### Calculated mean nearest-neighbour distance and work function of films with (11-20) faces

Here we collect calculated mean nearest-neighbour distance and work function for 12 films with (11-20) faces. The calculations used LDA and were run in CP2K 2026.2.

| crystal | crystal structure | film | mean nearest-neighbour distance (Å) | work function (eV) |
|---|---|---|---|---|
| In2TlHg(11-20) | – | 7 Å, Tl at the surface | 3.006 | 4.13 |
| Ti2CO(11-20) | R-3m | 9.0 Å | 2.037 | 3.44 |
| NiTeSe(11-20) | P3m1 | 7.4 Å | 2.348 | 4.95 |
| NiCu(11-20) | R-3m | 7.4 Å | 2.372 | 4.85 |
| AlNi(11-20) | R-3m | 6.8 Å | 2.395 | 4.41 |
| ZnCoAsBr(11-20) | R3m | 3.5 Å | 2.325 | 4.70 |
| Cd2Ge3Te5(11-20) | – | 10 Å, Cd at the surface | 2.783 | 4.83 |
| La2Ni2I(11-20) | P-6m2 | 8.1 Å | 2.690 | 3.26 |
| La3Ga4Hg2(11-20) | – | 8 Å, Ga at the surface | 2.970 | 4.03 |
| VN(11-20) | WC type | 8.1 Å | 1.964 | 4.46 |
| HgGeSb2(11-20) | R3m | 6.7 Å | 2.643 | 4.90 |
| Al2Ni(11-20) | P-3m1 | 11.1 Å | 2.368 | 4.31 |

The work function ranges from 3.26 eV for La2Ni2I(11-20) to 4.95 eV for NiTeSe(11-20). Sorting the table by mean nearest-neighbour distance does not bring the work function into any recognizable order.